Crystals of space group Amm2: mean nearest-neighbour distance and formation energy

This table gathers calculated mean nearest-neighbour distance and formation energy for 19 crystals of space group Amm2. The calculations were done in GPAW with PBE. The mean atomic mass simply follows from each formula and does not come from the calculations.

| crystal | mean nearest-neighbour distance (Å) | mean atomic mass (u) | formation energy (eV/atom) |
|---|---|---|---|
| Ga2In6Te7S | 2.861 | 109.60 | -0.31 |
| Ge4Sn3Pb | 2.698 | 106.73 | 0.08 |
| Cu5AgPb2 | 2.660 | 105.00 | 0.17 |
| GaInTeSe | 2.713 | 97.78 | -0.39 |
| Zr2HfNi3 | 2.648 | 89.50 | -0.50 |
| Ni2Pd2Pt2Si3 | 2.415 | 89.40 | -0.57 |
| NbPb2BiO6 | 2.060 | 81.23 | -1.66 |
| BaSn2PbO6 | 2.183 | 67.79 | -1.76 |
| TaNb4N5 | 2.226 | 62.26 | -1.16 |
| TaNb4C5 | 2.271 | 61.26 | -0.22 |
| PbTiO3 | 1.982 | 60.61 | -2.28 |
| MnFeCoNi | 2.465 | 57.10 | 0.00 |
| BaTi2PbO6 | 2.025 | 53.63 | -2.67 |
| V2PBr | 2.507 | 53.19 | -0.39 |
| AlGa3AsP3 | 2.410 | 50.50 | -0.44 |
| BaSrTi2O6 | 2.078 | 41.67 | -3.09 |
| Ca2TiSnO6 | 2.007 | 34.27 | -2.58 |
| TiGeO3 | 1.862 | 33.70 | -2.17 |
| Al2B2SbN3 | 1.670 | 29.92 | -0.16 |

Crystals with a larger mean nearest-neighbour distance mostly have a higher mean atomic mass as well. The tendency does not hold everywhere. Compare V2PBr and NbPb2BiO6: the mean nearest-neighbour distance is 2.507 Å for V2PBr and 2.060 Å for NbPb2BiO6, while the mean atomic mass is 53.19 u for V2PBr and 81.23 u for NbPb2BiO6, so the mean atomic mass of V2PBr is lower. The tendency does not hold for MnFeCoNi and BaSn2PbO6 either. The mean nearest-neighbour distance is larger for MnFeCoNi (2.465 Å) than for BaSn2PbO6 (2.183 Å), but the mean atomic mass of MnFeCoNi is lower, 57.10 u as opposed to 67.79 u. Compare Ni2Pd2Pt2Si3 and AlGa3AsP3. Their mean nearest-neighbour distances are close, at 2.415 Å and 2.410 Å, while the mean atomic mass is 89.40 u for Ni2Pd2Pt2Si3 and 50.50 u for AlGa3AsP3.